# Results for point defects in crystals that contain cadmium: distance to the site's neighbours and change in volume per atom

Listed below are 15 point defects in crystals that contain cadmium together with their distance to the site's neighbours and change in volume per atom, as calculated with PBEsol using VASP 6.6.1.

| crystal | crystal structure | defect | mean distance to neighbours (Å) | change in volume (%) |
|---|---|---|---|---|
| CdHgTeS | P3m1 | Cl-doped, cell of 32 atoms | 2.902 | 1.9 |
| CdHgSeS | R3m | Te-doped, cell of 28 atoms | 2.770 | 1.4 |
| Mg2CdO3 | C2/m | 16.7% P | 2.678 | 28.5 |
| CdTe | zinc blende | V-doped, cell of 32 atoms | 2.666 | -0.5 |
| Zn2CdHgS4 | R3m | Sb-doped, cell of 32 atoms | 2.629 | 1.9 |
| CdCuSe2 | R3m | 12.5% Cl | 2.583 | 1.3 |
| MgZnCd2O4 | Pm | 25% As | 2.523 | 16.9 |
| MgCd5TeSe5 | Cm | Zn-doped, cell of 36 atoms | 2.478 | -1.3 |
| Cd3Hg2Te3Se2 | R3m | 11.1% P | 2.474 | -2.5 |
| ZnCdW2O8 | P2 | 6.25% F | 2.273 | 1.3 |
| CdH2O2 | Cm | Mg-doped, cell of 30 atoms | 2.131 | -3.8 |
| ZnCdO2 | P3m1 | 25% N, −2.4% biaxial strain in the (0001) plane | 2.116 | 0.9 |
| CdO | Cmc2_1 | 12.5% In, +1% biaxial strain in the (11-20) plane | 2.101 | 0.0 |
| Zn3CdHg2S6 | P3m1 | B-doped, cell of 36 atoms | 1.995 | -1.4 |
| Cr2CdO4 | spinel | Al-doped, cell of 28 atoms | 1.841 | -3.2 |

A crystal with a larger distance to the site's neighbours usually also has a larger change in volume per atom, with some exceptions. The comparison of Cd3Hg2Te3Se2 with 11.1% P with CdO with 12.5% In departs from the trend: the distance to the site's neighbours is 2.474 Å for Cd3Hg2Te3Se2 with 11.1% P and 2.101 Å for CdO with 12.5% In, but the change in volume per atom is -2.5 % and 0.0 %, so Cd3Hg2Te3Se2 with 11.1% P has the smaller value. A further exception is V-doped CdTe against ZnCdW2O8 with 6.25% F: its distance to the site's neighbours is larger (2.666 Å against 2.273 Å), yet its change in volume per atom is smaller (-0.5 % against 1.3 %). With 2.902 Å, the distance to the site's neighbours of Cl-doped CdHgTeS is the largest in the table. That of Al-doped Cr2CdO4, 1.841 Å, is the smallest. Of the crystals in the table, 7 contain oxygen. Their mean distance to the site's neighbours is 2.238 Å, against 2.562 Å for the others. Mg2CdO3 with 16.7% P and V-doped CdTe differ little in distance to the site's neighbours (2.678 Å and 2.666 Å) but markedly in change in volume per atom (28.5 % and -0.5 %).